### Computed Debye temperature and mean nearest-neighbour distance for crystals of two elements

The table lists the Debye temperature and mean nearest-neighbour distance of 8 crystals of two elements, all calculated with PET-MAD-S 1.6+D3(BJ) in UPET.

```
crystal,structure,elastic Debye temperature (K),mean nearest-neighbour distance (Å)
CdTe,P6_222,172.22,2.851
ZnTe,R3m,224.33,2.627
ZnTe,P6_222,250.99,2.675
ZnS,R3m,350.54,2.322
TaAs,I4_1md,362.67,2.599
ZnO,zinc blende,381.35,1.964
Zr3N4,Fd-3m,571.57,2.121
GeC,P3m1,724.63,1.971
```

The Debye temperature and the mean nearest-neighbour distance mostly move in opposite directions in this table. One exception involves ZnTe (P6_222) and ZnTe (R3m). Although ZnTe (P6_222) has the higher Debye temperature, with 250.99 K against 224.33 K, its mean nearest-neighbour distance of 2.675 Å is larger than that of ZnTe (R3m), 2.627 Å. CdTe has the lowest Debye temperature of the set and GeC the highest, with 172.22 K and 724.63 K. The 3 crystals that contain tellurium have a mean Debye temperature of 215.85 K, the others one of 478.15 K.